The table below lists the maximum atomic spin moment and maximum atomic orbital moment of 16 crystals that contain manganese, as calculated with PBEsol+SOC in VASP 6.6.1. The geometries entering these calculations come from an earlier relaxation with r2SCAN. The mean atomic mass follows from the formula and is therefore not a calculated result.

\begin{tabular}{lrrrr}
\hline
crystal & structure & mean atomic mass (u) & max. spin moment of an atom (μB) & max. orbital moment of an atom (μB) \\
\hline
MnIr & P4/mmm & 123.58 & 2.6 & 0.084 \\
Mn3Cd2Re3Ge4 & Cmmm & 103.23 & 2.9 & 0.102 \\
Mn2GaAgTe4 & I-42m & 99.73 & 4.2 & 0.030 \\
MnCo5Pt2 & I4/mmm & 92.47 & 3.1 & 0.086 \\
MnInAsSe & R3m & 80.91 & 4.3 & 0.009 \\
Mn3CdGe2 & P6/mmm & 70.41 & 2.6 & 0.015 \\
Mn2CdSe2S & Imm2 & 68.71 & 4.3 & 0.008 \\
MnNi6Sn & Fm-3m & 65.73 & 3.3 & 0.017 \\
MnCo2Ge & Heusler & 61.36 & 3.0 & 0.028 \\
MnNi3 & Cu3Au type & 57.75 & 3.2 & 0.024 \\
MnBeSe2 & P-4m2 & 55.47 & 4.3 & 0.008 \\
MnAlCo2 & P4/mmm & 49.95 & 2.8 & 0.021 \\
Sr4MnCuO6 & C2/m & 47.08 & 3.1 & 0.015 \\
MnAlCdAgO4 & I-4 & 45.77 & 4.3 & 0.007 \\
KMnCuCl6 & P312 & 41.14 & 3.6 & 0.052 \\
Mn2AlAgO4 & I-42m & 38.59 & 4.4 & 0.007 \\
\hline
\end{tabular}

In general, a larger maximum atomic orbital moment goes together with a smaller maximum atomic spin moment. Compare KMnCuCl6 with Mn3CdGe2. The maximum atomic orbital moment is larger for KMnCuCl6 (0.052 μB, against 0.015 μB), while the maximum atomic spin moment of KMnCuCl6 is larger (3.6 μB, against 2.6 μB).